### Calculated longitudinal speed of sound and elastic constant C33 of crystals that contain iron

The table collects calculated longitudinal speed of sound and elastic constant C33 for 8 crystals that contain iron. The method was PET-OMat-S, and the program UPET.

| crystal | structure | longitudinal speed of sound (km/s) | C33 (GPa) |
|---|---|---|---|
| FePd | WC type | 4.986 | 294.68 |
| FeCo2Ni | P-6m2 | 5.354 | 239.06 |
| InFe6Si | R-3m | 4.906 | 260.34 |
| Mg2Fe3Co3C2 | P4mm | 6.659 | 328.28 |
| Fe2Co3Pt3 | P4mm | 4.366 | 213.82 |
| TaFeNiPt | P4mm | 4.521 | 251.12 |
| MnFe4Ni3Pt2 | P4mm | 5.142 | 278.52 |
| ZnFe2HgSb4 | P-3m1 | 3.701 | 138.73 |

Of all the crystals listed, Mg2Fe3Co3C2 has the highest elastic constant C33 (328.28 GPa) and ZnFe2HgSb4 the lowest (138.73 GPa). On the whole, the longitudinal speed of sound is higher where the elastic constant C33 is higher, though the tendency is not without exceptions. Compare FePd with FeCo2Ni. The elastic constant C33 of FePd is 294.68 GPa, that of FeCo2Ni 239.06 GPa, and yet the longitudinal speed of sound of FePd (4.986 km/s) is lower than that of FeCo2Ni (5.354 km/s).

It should be borne in mind that such calculations say nothing about whether each of these crystals can be prepared. Some are known only on paper.